This report covers 16 crystals of space group Fd-3m. Their formation energy, shear modulus and elastic constant C12 were obtained from PBE calculations carried out in the unnamed plane-wave code and are given in the following table.

| crystal | formation energy (eV/atom) | shear modulus (GPa) | C12 (GPa) |
|---|---|---|---|
| MnS2 | -0.572 | 22.4 | 30.47 |
| SnS2 | -0.379 | 24.8 | 26.64 |
| AgSbO3 | -0.943 | 61.2 | 87.88 |
| Ge3N4 | 0.100 | 157.7 | 145.00 |
| La2Si2O7 | -2.823 | 91.1 | 137.78 |
| Ti2C | -0.709 | 79.5 | 110.16 |
| MnO2 | -1.638 | 67.6 | 73.72 |
| SnSe2 | -0.332 | 19.0 | 21.70 |
| AgNbO3 | -1.799 | 49.8 | 92.74 |
| MnSe2 | -0.478 | 16.2 | 23.25 |
| MnTe2 | -0.222 | 12.6 | 17.71 |
| Ge2C | 0.849 | 28.1 | 41.66 |
| VAgO3 | -1.494 | 31.1 | 131.16 |
| TaAgO3 | -1.951 | 59.1 | 95.84 |
| CsSe2O6 | -0.653 | 81.5 | 50.72 |
| AgPO3 | -1.103 | 82.8 | 153.40 |

A higher elastic constant C12 is, for the most part, accompanied by a higher shear modulus. This does not hold for VAgO3 and CsSe2O6. The elastic constant C12 is 131.16 GPa for VAgO3 and 50.72 GPa for CsSe2O6, while the shear modulus is 31.1 GPa and 81.5 GPa, so the shear modulus of VAgO3 is lower. The highest elastic constant C12 in the table belongs to AgPO3 (153.40 GPa), the lowest to MnTe2 (17.71 GPa).